Results for crystals of space group P2_1/m: formation energy and mean nearest-neighbour distance

Using r2SCAN in VASP, we computed the formation energy and mean nearest-neighbour distance of 16 crystals of space group P2_1/m. The table summarizes these results. The mean atomic mass follows from the composition. It is not an output of the calculations.

| crystal | mean atomic mass (u) | formation energy (eV/atom) | mean nearest-neighbour distance (Å) |
|---|---|---|---|
| BaSrPb4 | 175.6 | -0.5909 | 3.205 |
| InBi | 161.9 | 0.0475 | 3.080 |
| Sb2Se3 | 96.1 | -0.2487 | 2.697 |
| CsGeCl3 | 62.4 | -1.5236 | 2.570 |
| HfTiSi2 | 70.6 | -0.8072 | 2.524 |
| Pd2SiGe | 78.4 | -0.4688 | 2.457 |
| ZrHf2C3 | 80.7 | -1.1410 | 2.322 |
| Hf3CN2 | 95.9 | -1.7809 | 2.253 |
| HfTa2C3 | 96.1 | -0.9131 | 2.248 |
| Si2GeP4 | 36.1 | 0.1265 | 2.242 |
| MgZnCdO3 | 41.7 | -1.8942 | 2.136 |
| HfSn2N4 | 67.4 | -0.4883 | 2.040 |
| LuAlO3 | 50.0 | -3.5372 | 1.967 |
| MnWB4 | 47.0 | -0.2562 | 1.891 |
| NaHS | 18.7 | -0.8255 | 1.766 |
| PbSO3 | 57.5 | -1.4510 | 1.742 |

A higher mean atomic mass usually goes with a larger mean nearest-neighbour distance in this set. Compare HfTa2C3 with CsGeCl3. The mean atomic mass is higher for HfTa2C3 (96.1 u against 62.4 u). The mean nearest-neighbour distance is smaller for HfTa2C3 (2.248 Å against 2.570 Å). The trend likewise fails for PbSO3 and Si2GeP4. With 57.5 u against 36.1 u, PbSO3 has the higher mean atomic mass. The mean nearest-neighbour distance of PbSO3 (1.742 Å) is still smaller than that of Si2GeP4 (2.242 Å). At 3.205 Å, BaSrPb4 shows the largest mean nearest-neighbour distance of the set. PbSO3 shows the smallest, with 1.742 Å.